Calculations with r2SCAN in VASP gave the change in volume per atom, gap between filled and empty levels and distance to the site's neighbours of 8 point defects in crystals that contain oxygen, which are collected in the table.

```
crystal    crystal structure                      defect  change in volume (%)  gap between filled and empty levels (eV)  mean distance to neighbours (Å)
ScAl2GaO6               Imm2   N-doped, cell of 40 atoms                  0.91                                      2.27                            1.989
CoCO3                   R-3c  Cd-doped, cell of 40 atoms                  3.15                                      1.50                            2.263
PbTiO3                  P4mm                    16.7% In                  0.62                                      0.71                            2.582
LiNbO2              P6_3/mmc                      25% Ti                 -1.45                                      0.13                            2.072
MgZn4O5                   Cm                       20% N                 -0.42                                      0.00                            1.962
LiIO3                   P6_3  Si-doped, cell of 30 atoms                 -2.90                                      0.00                            1.571
Si3GeO8                 Immm  Ga-doped, cell of 36 atoms                  2.32                                      0.00                            1.919
NbAsO5                P4/nmm  Si-doped, cell of 28 atoms                 -1.37                                      0.00                            1.625
```

- The data show that a larger gap between filled and empty levels is usually found alongside a larger distance to the site's neighbours.
- PbTiO3 with 16.7% In and N-doped ScAl2GaO6 do not follow the tendency. The distance to the site's neighbours is 2.582 Å for PbTiO3 with 16.7% In and 1.989 Å for N-doped ScAl2GaO6, so larger for PbTiO3 with 16.7% In, while the gap between filled and empty levels of PbTiO3 with 16.7% In (0.71 eV) is smaller than that of N-doped ScAl2GaO6 (2.27 eV).
- A nearly equal distance to the site's neighbours (1.989 Å for N-doped ScAl2GaO6, 1.962 Å for MgZn4O5 with 20% N) does not bring an equal gap between filled and empty levels here: the values are 2.27 eV and 0.00 eV.